Effective electron mass, lattice parameter a and density in crystals of space group Cmmm

The table holds calculated effective electron mass, lattice parameter a and density. It covers 6 crystals of space group Cmmm. The calculations used PBEsol+U in SIESTA 5.4.2. The mass column needs no calculation. The formula fixes it.

\begin{tabular}{lrrrr}
\hline
crystal & electron mass (mₑ) & a (Å) & mean atomic mass (u) & density (g/cm³) \\
\hline
Ti2SnPb3O9 & 0.34 & 5.65 & 65 & 8.5 \\
Ba2SrHf2TiO9 & 0.67 & 5.77 & 61 & 7.4 \\
Ba2SrHfTi2O9 & 0.65 & 5.69 & 52 & 6.6 \\
HfSiO4 & 0.52 & 6.33 & 45 & 7.4 \\
SnSiO4 & 0.25 & 6.29 & 35 & 5.8 \\
SiGeO4 & 0.33 & 6.08 & 27 & 5.2 \\
\hline
\end{tabular}

Of all entries, HfSiO4 has the largest lattice parameter a: 6.33 Å. At the other end is Ti2SnPb3O9, with 5.65 Å. The lattice parameter a and the mean atomic mass tend to move in opposite directions. A larger lattice parameter a usually comes with a lower mean atomic mass.

An exception: HfSiO4 has a larger lattice parameter a than SiGeO4 (6.33 Å against 6.08 Å). Its mean atomic mass is higher all the same (45 u against 27 u). Of the crystals listed, 3 contain titanium. Mean lattice parameter a: 5.70 Å. Mean for the remainder: 6.23 Å.